### A table of band gaps for crystals that contain barium

The 10 crystals that contain barium in the table were treated with r2SCAN in GPAW 26.7.0, and their band gaps are given as calculated. Unlike the other columns, the mean atomic mass comes from the formula, not from the calculations.

| crystal | structure | mean atomic mass (u) | band gap (eV) |
|---|---|---|---|
| BaTiSi3O9 | P-6c2 | 30 | 3.70 |
| Ba2Sb2O5 | P2_1/c | 66 | 2.05 |
| Ba2IrO4 | I4/mmm | 76 | 0.00 |
| BaLiAs | P-6m2 | 73 | 0.96 |
| Ba2AuSbTe4 | Pmmm | 138 | 0.00 |
| BaSrZr2O6 | Amm2 | 50 | 3.81 |
| BaBiO3 | cubic perovskite | 79 | 0.00 |
| Ba2PbO4 | I4/mmm | 78 | 1.75 |
| Ba3Al2Sn2 | Immm | 100 | 0.00 |
| Ba2SrCaTi4O12 | I4mm | 39 | 2.23 |

The band gap broadly decreases as the mean atomic mass increases across the table. BaSrZr2O6 is an exception: its mean atomic mass is higher than that of BaTiSi3O9 (50 u against 30 u), yet its band gap is larger (3.81 eV against 3.70 eV). Of the crystals listed, 7 contain oxygen. Their band gap averages 1.93 eV, that of the others 0.32 eV. With a mean atomic mass of 79 u, BaBiO3 nearly matches Ba2PbO4 at 78 u, yet the band gap differs markedly, 0.00 eV against 1.75 eV.